# Table of mean nearest-neighbour distances for crystals of space group C222

This table holds calculated mean nearest-neighbour distances for 10 crystals of space group C222. The method is PET-OMat-S, the program UPET 0.3.1. Unlike the other columns, the mean atomic mass comes from the formula alone.

```
crystal     mean nearest-neighbour distance (Å)  mean atomic mass (u)
Al6BiSbAs4                                2.542                    66
ZrTiSi3Ge                                 2.633                    49
TiAl8Pt3                                  2.640                    71
Ti2CrSi6                                  2.498                    35
ZrTi3Si8                                  2.561                    38
Hg3Te2Se                                  2.790                   156
TiNb2Si6                                  2.573                    45
SrCa3Si8                                  2.572                    36
In8AuSb                                   2.928                   124
In2SbAs                                   2.911                   107
```

As a rule, where the mean atomic mass is higher, the mean nearest-neighbour distance is larger too. Against this tendency, Al6BiSbAs4 has a higher mean atomic mass than TiNb2Si6 (66 u against 45 u) and yet a smaller mean nearest-neighbour distance (2.542 Å against 2.573 Å).